Densities of states near the Fermi level of crystals of three elements

The 11 crystals of three elements in the table below were treated with LDA in FLEUR, and their calculated densities of states near the Fermi level are listed. The crystal structures used in these calculations had previously been relaxed with PBE. The mean atomic mass given in the table is derived from the composition alone and is not a result of the calculations.

| crystal | structure | mean atomic mass (u) | DOS within 0.2 eV of the Fermi level (states/eV per atom) |
|---|---|---|---|
| TiNbO4 | Cmmm | 34 | 0.591 |
| SrAl2Si2 | P-3m1 | 40 | 0.147 |
| Nb2CrSi6 | C222 | 45 | 0.422 |
| Ni4Si3Ge | Pm | 49 | 0.298 |
| Hf2Ti3N5 | R-3m | 57 | 0.405 |
| TaVC2 | P-6m2 | 64 | 0.479 |
| HfMo3N4 | Cmmm | 65 | 0.679 |
| CoNiMo2 | Pmmm | 77 | 0.842 |
| ZrHf2C3 | P-3m1 | 81 | 0.148 |
| PdIrGe | P-62m | 124 | 0.658 |
| ZrWTe8 | P422 | 130 | 0.306 |

CoNiMo2 shows the highest density of states near the Fermi level (0.842 states/eV per atom) and SrAl2Si2 the lowest (0.147 states/eV per atom). The density of states near the Fermi level gives no useful indication of the mean atomic mass for the crystals listed here. With densities of states near the Fermi level of 0.147 states/eV per atom and 0.148 states/eV per atom, SrAl2Si2 and ZrHf2C3 are nearly matched, but the mean atomic mass of SrAl2Si2 is 40 u and that of ZrHf2C3 is 81 u.